The table lists mean nearest-neighbour distance and work function for 9 films with (001) faces. All values were calculated with LDA in Quantum ESPRESSO 7.5.

```
crystal,crystal structure,film,mean nearest-neighbour distance (Å),work function (eV)
NbReW(001),–,"13 Å, Nb at the surface",2.6766,4.9
HfC(001),–,"12 Å, Hf at the surface",2.2456,4.5
ZrHf2C3(001),Immm,4.9 Å,2.2446,4.0
Hf3Nb2C5(001),–,"12 Å, Nb at the surface",2.1621,4.0
RhSn(001),P2_13,5.1 Å,2.6038,4.7
PdAs2(001),C2/c,13.3 Å,2.4211,4.9
Pt(001),fcc,7.8 Å,2.7119,6.0
ReW2(001),Fmmm,19.8 Å,2.6570,5.2
VSi2(001),Fddd,12.5 Å,2.4286,4.4
```

Work function and mean nearest-neighbour distance go together, as a rule. A larger work function mostly comes with a larger mean nearest-neighbour distance. One exception is PdAs2(001). Its work function is larger than that of RhSn(001), 4.9 eV against 4.7 eV. Yet its mean nearest-neighbour distance is smaller, 2.4211 Å against 2.6038 Å. Pt(001) has the largest mean nearest-neighbour distance in the table, 2.7119 Å. Hf3Nb2C5(001) has the smallest mean nearest-neighbour distance, 2.1621 Å.